**Table of mean nearest-neighbour distance, band gap, surface energy and electron affinity for films with (11-20) faces**

This table gives mean nearest-neighbour distance, band gap, surface energy and electron affinity for 10 films with (11-20) faces. They were computed in the unnamed code at the r2SCAN+D4 level.

| crystal | crystal structure | film | mean nearest-neighbour distance (Å) | band gap (eV) | surface energy (J/m²) | electron affinity (eV) |
|---|---|---|---|---|---|---|
| GaSb(11-20) | wurtzite | 10.8 Å | 2.6273 | 1.106 | 0.59 | 3.793 |
| Li4CuAgSb2(11-20) | R3m | 4.6 Å | 2.6273 | 0.565 | 0.60 | 2.658 |
| Cd2PCl(11-20) | R3m | 4.3 Å | 2.4646 | 2.247 | 0.29 | 3.615 |
| Zn2Cd2SeS3(11-20) | R3m | 6.0 Å | 2.3702 | 2.291 | 0.57 | 3.763 |
| CaCu2S2(11-20) | P-3m1 | 3.8 Å | 2.3242 | 1.763 | 0.73 | 2.330 |
| In3P2N(11-20) | P3m1 | 7.9 Å | 2.3147 | 0.967 | 0.65 | 4.432 |
| Ga2PN(11-20) | P3m1 | 7.0 Å | 1.9933 | 1.422 | 0.58 | 4.077 |
| MgO(11-20) | wurtzite | 6.6 Å | 1.9149 | 3.713 | 1.62 | 2.147 |
| AlN(11-20) | wurtzite | 9.4 Å | 1.8356 | 3.605 | 2.72 | 2.401 |
| Ga2O3(11-20) | R-3 | 7.6 Å | 1.8351 | 2.761 | 1.57 | 5.216 |

- At 2.72 J/m², the surface energy of AlN(11-20) is the highest in the table. The lowest is that of Cd2PCl(11-20), at 0.29 J/m².
- Crystals with a larger mean nearest-neighbour distance mostly have a lower surface energy.
- The tendency does not hold for Li4CuAgSb2(11-20) and Zn2Cd2SeS3(11-20). Although the mean nearest-neighbour distance of Li4CuAgSb2(11-20), 2.6273 Å, is larger than that of Zn2Cd2SeS3(11-20), 2.3702 Å, its surface energy of 0.60 J/m² is higher than the 0.57 J/m² of Zn2Cd2SeS3(11-20).
- AlN(11-20) and Ga2O3(11-20) have nearly the same mean nearest-neighbour distance, 1.8356 Å and 1.8351 Å, but clearly different surface energies, 2.72 J/m² and 1.57 J/m².